Table of volume per atom, bulk modulus and transverse speed of sound for crystals of two elements

The table lists the volume per atom, bulk modulus and transverse speed of sound of 13 crystals of two elements. All values were calculated with r2SCAN in VASP 6.6.1.

```
crystal	structure	volume per atom (Å³)	bulk modulus (GPa)	transverse speed of sound (km/s)
Si3Ge	C2/m	20.7	92.08	4.6
GeO2	C2/m	9.8	196.04	4.1
CoNi	P4/mmm	10.6	222.97	3.2
TaAs	I4_1md	17.4	188.10	2.9
Mg3P	Cu3Au type	18.6	53.84	2.7
LaH2	fluorite	15.1	64.54	2.7
GeSn	Pmma	28.9	53.95	2.5
MnIn2	P4/mmm	22.8	48.78	2.1
ThP	CsCl type	22.5	109.86	2.0
PtS	P4_2/mmc	18.7	144.86	1.9
La3Al	Cu3Au type	31.0	38.76	1.9
HgPt	P4/mmm	17.8	161.88	1.4
AgCl	rock salt	21.3	50.86	1.2
```

Among these crystals, La3Al has the largest volume per atom (31.0 Å³) and GeO2 the smallest volume per atom (9.8 Å³). There is a broad trend in the table. A larger volume per atom tends to go with a lower bulk modulus, though not in every case. Compare ThP with Mg3P. With 22.5 Å³ against 18.6 Å³, ThP has the larger volume per atom. Its bulk modulus, however, is higher, at 109.86 GPa against 53.84 GPa. The tendency also fails for PtS and LaH2. With 18.7 Å³ against 15.1 Å³, PtS has the larger volume per atom, but its bulk modulus is higher: 144.86 GPa compared with 64.54 GPa for LaH2. Mg3P and PtS have nearly the same volume per atom, 18.6 Å³ and 18.7 Å³, but clearly different bulk moduli: 53.84 GPa and 144.86 GPa.